## Table of change in volume per atom, distance to the site's neighbours and density of states near the Fermi level for antimony-doped crystals

The table lists 17 antimony-doped crystals with their change in volume per atom, distance to the site's neighbours and density of states near the Fermi level. Every value comes from my PBE+D3(BJ) calculations in the unnamed code.

| crystal | crystal structure | defect | change in volume (%) | mean distance to neighbours (Å) | DOS within 0.4 eV of the Fermi level (states/eV per atom) |
|---|---|---|---|---|---|
| TaPt3Se6S2 | Pm | Sb-doped, cell of 36 atoms | 0.2 | 2.73 | 0.26 |
| PdBi2 | I4/mmm | Sb-doped, −1.2% biaxial strain in the (001) plane, cell of 27 atoms | -0.4 | 3.33 | 0.39 |
| VSe2 | CdI2 type | Sb-doped, +1.5% biaxial strain in the (0001) plane, cell of 24 atoms | -0.3 | 2.74 | 0.66 |
| VWSe2S2 | P3m1 | Sb-doped, cell of 24 atoms | 4.1 | 2.62 | 0.46 |
| VMoS4 | P-6m2 | Sb-doped, cell of 24 atoms | 0.4 | 2.79 | 0.48 |
| Ge5Se3S7 | P3m1 | Sb-doped, cell of 60 atoms | 1.0 | 2.69 | 0.15 |
| Ti2VSe2S4 | P3m1 | Sb-doped, cell of 36 atoms | 0.2 | 2.87 | 0.45 |
| Ti3Te2Se4 | P-3m1 | Sb-doped, cell of 36 atoms | -0.7 | 2.81 | 0.43 |
| TiSe2 | CdI2 type | Sb-doped, cell of 27 atoms | 0.4 | 2.81 | 0.40 |
| Ge2Se3S | P3m1 | Sb-doped, cell of 24 atoms | 1.9 | 2.54 | 0.34 |
| TiPdMoS6 | Cm | Sb-doped, cell of 27 atoms | 1.6 | 2.83 | 0.31 |
| TaW3Se4S4 | P3m1 | Sb-doped, cell of 36 atoms | 2.2 | 2.72 | 0.27 |
| Zr3TiSe7S | P3m1 | Sb-doped, cell of 36 atoms | -0.4 | 2.93 | 0.33 |
| TaW3Te2S6 | P3m1 | Sb-doped, cell of 36 atoms | -0.3 | 3.01 | 0.18 |
| ZrPtSe2S2 | P-3m1 | Sb-doped, cell of 48 atoms | -0.1 | 2.92 | 0.18 |
| V2W2SeS7 | Pm | Sb-doped, cell of 24 atoms | 4.8 | 2.56 | 0.41 |
| Ti4Te3Se3S2 | P3m1 | Sb-doped, cell of 36 atoms | -1.0 | 2.98 | 0.67 |

Sb-doped Ti4Te3Se3S2 comes out on top in density of states near the Fermi level at 0.67 states/eV per atom, while Sb-doped Ge5Se3S7 sits at the bottom with 0.15 states/eV per atom. In this table, density of states near the Fermi level does not follow change in volume per atom in any consistent direction.